For 16 sulfur-doped crystals, the substitution energy, density of states near the Fermi level and distance to the site's neighbours were calculated with PBEsol in the unnamed plane-wave code. The results are given below.

| crystal | crystal structure | defect | substitution energy (eV) | DOS within 0.4 eV of the Fermi level (states/eV per atom) | mean distance to neighbours (Å) |
|---|---|---|---|---|---|
| Ti2O | CdI2 type | S-doped, cell of 27 atoms | 3.8 | 0.48 | 2.25 |
| TiN | I4/mmm | S-doped, +0.75% biaxial strain in the (001) plane, cell of 32 atoms | 2.9 | 0.41 | 2.30 |
| Ta2NbC3 | Immm | S-doped, cell of 30 atoms | 0.9 | 0.35 | 2.45 |
| Zr3NbN4 | Cmmm | S-doped, cell of 32 atoms | 2.4 | 0.36 | 2.45 |
| La2BiO2 | I4/mmm | S-doped, cell of 25 atoms | 4.2 | 0.19 | 2.62 |
| RuO2 | Pa-3 | S-doped, cell of 48 atoms | 2.4 | 0.54 | 2.13 |
| PdTe2 | CdI2 type | S-doped, cell of 54 atoms | 0.3 | 0.47 | 2.48 |
| TaC | rock salt | S-doped, cell of 54 atoms | 1.3 | 0.32 | 2.43 |
| CrNiSe2 | P-3m1 | S-doped, cell of 36 atoms | -0.5 | 0.62 | 2.28 |
| Ag3BiTe4 | C2/m | S-doped, cell of 24 atoms | 0.0 | 0.43 | 2.79 |
| WP2 | Cmc2_1 | S-doped, cell of 36 atoms | 0.3 | 0.18 | 2.16 |
| Ti4TaAl2C3 | R3m | S-doped, cell of 40 atoms | -0.4 | 0.36 | 2.26 |
| AuSnSb | P2_13 | S-doped, cell of 24 atoms | -0.1 | 0.38 | 2.65 |
| Ba2IrO4 | I4/mmm | S-doped, cell of 35 atoms | 2.0 | 0.47 | 2.31 |
| Sr2Ti2Sb2OF2 | I4/mmm | S-doped, cell of 36 atoms | -1.5 | 0.35 | 2.61 |
| Si3GeC | Cm | S-doped, cell of 30 atoms | -0.6 | 0.14 | 2.42 |

The density of states near the Fermi level ranges from 0.14 states/eV per atom for S-doped Si3GeC to 0.62 states/eV per atom for S-doped CrNiSe2. No consistent trend links the density of states near the Fermi level to the distance to the site's neighbours across these crystals. The 4 crystals that contain carbon have a mean density of states near the Fermi level of 0.29 states/eV per atom, against 0.41 states/eV per atom for the others. All defects are neutral. Their energies refer to atoms exchanged with the pure elements.